Results for films that contain lithium: minimum direct gap, electron affinity, ionisation energy and mean nearest-neighbour distance

Below are the minimum direct gap, electron affinity, ionisation energy and mean nearest-neighbour distance of 6 films that contain lithium. They were calculated with VASP 6.6.1, using PBEsol.

| crystal | crystal structure | film | minimum direct gap (eV) | electron affinity (eV) | ionisation energy (eV) | mean nearest-neighbour distance (Å) |
|---|---|---|---|---|---|---|
| Li2TaNbO6(11-20) | R-3 | 5.2 Å | 3.3 | 3.576 | 6.9 | 1.8684 |
| LiAlO2(001) | P4_12_12 | 9.4 Å | 3.8 | 2.534 | 6.3 | 1.7675 |
| Li2GeO3(100) | Cmc2_1 | 9.6 Å | 3.8 | 2.493 | 6.2 | 1.7968 |
| Li2GePbS4(100) | I-42m | 16.2 Å | 2.0 | 4.288 | 6.2 | 2.3665 |
| LiBeBO3(010) | P-1 | 11.9 Å | 4.8 | 1.500 | 6.1 | 1.4913 |
| LiSbTe2(10-10) | P-3m1 | 14.8 Å | 1.0 | 4.167 | 5.0 | 2.8892 |

A larger minimum direct gap generally went together with a smaller electron affinity. Against this tendency, the electron affinity of Li2GePbS4(100) (4.288 eV) was larger than that of LiSbTe2(10-10) (4.167 eV), even though its minimum direct gap was larger (2.0 eV against 1.0 eV). Of all entries, the electron affinity of Li2GePbS4(100) was largest (4.288 eV), and that of LiBeBO3(010) was smallest (1.500 eV).